## Table of mean nearest-neighbour distance, band gap and formation energy for crystals of 5 elements

Listed below are 15 crystals of 5 elements with their mean nearest-neighbour distance, band gap and formation energy, calculated in SIESTA at the PBE level.

<table>
<tr><th>crystal</th><th>mean nearest-neighbour distance (Å)</th><th>band gap (eV)</th><th>formation energy (eV/atom)</th></tr>
<tr><td>Ba2ZrHf3Sn2O12 (Cm)</td><td>2.1789</td><td>3.19</td><td>-3.06</td></tr>
<tr><td>BaZrHfSnO6 (Fmm2)</td><td>2.1789</td><td>3.16</td><td>-3.05</td></tr>
<tr><td>ZrHfTiGeO8 (I-4)</td><td>1.8920</td><td>3.15</td><td>-2.93</td></tr>
<tr><td>BaSrZrSnO6 (P4/mmm)</td><td>2.2541</td><td>1.25</td><td>-2.87</td></tr>
<tr><td>Zn4Cd4TeSeS6 (Fmm2)</td><td>2.4711</td><td>0.89</td><td>-0.66</td></tr>
<tr><td>Rb2LuYMg8Sb8 (C2/m)</td><td>2.9426</td><td>0.36</td><td>-0.55</td></tr>
<tr><td>Al5Ni2CuPtIr (Cm)</td><td>2.4889</td><td>0.00</td><td>-0.62</td></tr>
<tr><td>In3CuAu2PdSn (Pm)</td><td>2.7731</td><td>0.00</td><td>-0.18</td></tr>
<tr><td>Ga4In4Sb3As3P2 (C2)</td><td>2.5823</td><td>0.00</td><td>-0.20</td></tr>
<tr><td>ZnCdHg4Te4S2 (P3m1)</td><td>2.7254</td><td>0.00</td><td>-0.28</td></tr>
<tr><td>TiTaCo2Rh2Ru2 (Pmmm)</td><td>2.6609</td><td>0.00</td><td>-0.33</td></tr>
<tr><td>SrCaTiNbO6 (Pmmm)</td><td>2.1492</td><td>0.00</td><td>-3.09</td></tr>
<tr><td>Al2Ga2SiCO2 (P3m1)</td><td>2.0027</td><td>0.00</td><td>-0.58</td></tr>
<tr><td>NiPd2PtSi2Ge2 (Pm)</td><td>2.4471</td><td>0.00</td><td>-0.44</td></tr>
<tr><td>Al3Ga2InP5N (Cm)</td><td>2.2607</td><td>0.00</td><td>-0.46</td></tr>
</table>

- The mean nearest-neighbour distance and the formation energy tend to rise together: where the mean nearest-neighbour distance is larger, the formation energy is mostly higher as well.
- Compared with Ga4In4Sb3As3P2, Rb2LuYMg8Sb8 has a larger mean nearest-neighbour distance (2.9426 Å against 2.5823 Å) but a formation energy that is lower (-0.55 eV/atom against -0.20 eV/atom). This pair runs against the tendency.
- BaSrZrSnO6 and Al2Ga2SiCO2 form another exception. Of the two, BaSrZrSnO6 has the larger mean nearest-neighbour distance, 2.2541 Å against 2.0027 Å, but its formation energy of -2.87 eV/atom is lower than the -0.58 eV/atom of Al2Ga2SiCO2.
- BaSrZrSnO6 and Al3Ga2InP5N have nearly the same mean nearest-neighbour distance (2.2541 Å and 2.2607 Å) but clearly different formation energies (-2.87 eV/atom and -0.46 eV/atom).

Whether each of these crystals can be made is not settled by such calculations, and some of them exist only on paper.